We calculated the band gap and maximum atomic spin moment of 12 crystals that contain vanadium with LDA+U, using GPAW. The results are collected in the table. We did not relax the structures again. They had been relaxed earlier with PBEsol. The mean atomic mass needed no calculation beyond the formula.

| crystal | structure | band gap (eV) | max. spin moment of an atom (μB) | mean atomic mass (u) |
|---|---|---|---|---|
| VSe2 | rutile | 0.00 | 1.46 | 69.6 |
| V2MoO6 | P4_2/mnm | 0.00 | 1.11 | 32.6 |
| TiV2WO8 | Pm | 0.00 | 1.71 | 38.5 |
| TiVO4 | I-4m2 | 0.00 | 1.09 | 27.1 |
| V2MoSe6 | P4_2/mnm | 0.00 | 1.57 | 74.6 |
| V2TeO2 | I4_1md | 0.00 | 1.88 | 52.3 |
| VMnB2O6 | R-3 | 0.00 | 4.21 | 22.3 |
| VWO4 | Immm | 0.22 | 1.71 | 49.8 |
| HfVO4 | P-4m2 | 0.56 | 1.04 | 48.9 |
| TaVO4 | Cmmm | 0.87 | 1.79 | 49.3 |
| TiVO4 | Pnc2 | 0.90 | 0.99 | 27.1 |
| NaVO2 | C2/m | 1.67 | 1.77 | 26.5 |

Of the crystals in the table, VMnB2O6 had the largest maximum atomic spin moment (4.21 μB) and TiVO4 (Pnc2) the smallest maximum atomic spin moment (0.99 μB). We found no clear connection between the band gap and the maximum atomic spin moment of these crystals.